### Band gap, electron affinity and ionisation energy across a set of films with (11-20) faces

This table collects calculated values for 8 films with (11-20) faces. The properties shown are band gap, electron affinity and ionisation energy, and every value comes from HSEsol calculations in VASP 6.6.1. The atomic positions and cell shapes come from an earlier relaxation with LDA.

```
crystal,crystal structure,film,band gap (eV),electron affinity (eV),ionisation energy (eV)
NaNbSeS(11-20),P-6m2,8.5 Å,0.47,3.584,4.051
TlBiTeSe(11-20),R3m,8.7 Å,1.22,3.674,4.898
MgSnSeS(11-20),R3m,7.8 Å,1.90,3.204,5.103
AlIn2Sb3(11-20),P3m1,4.5 Å,1.78,3.575,5.354
Hg2TeSe(11-20),P3m1,6.6 Å,1.77,4.019,5.787
CdHgSeS(11-20),R3m,4.2 Å,2.45,3.678,6.133
BP(11-20),wurtzite,6.3 Å,2.11,4.053,6.162
Cd2TeSe(11-20),P3m1,4.4 Å,3.04,3.204,6.246
```

As a rule, crystals with a larger band gap also have a higher ionisation energy, though the rule does not hold in every case. We can see an exception when we compare MgSnSeS(11-20) with Hg2TeSe(11-20). MgSnSeS(11-20) has the larger band gap (1.90 eV against 1.77 eV), and yet its ionisation energy of 5.103 eV is lower than the 5.787 eV of Hg2TeSe(11-20). The band gap spans a range from 0.47 eV for NaNbSeS(11-20) up to 3.04 eV for Cd2TeSe(11-20). These are the smallest and largest values in the table.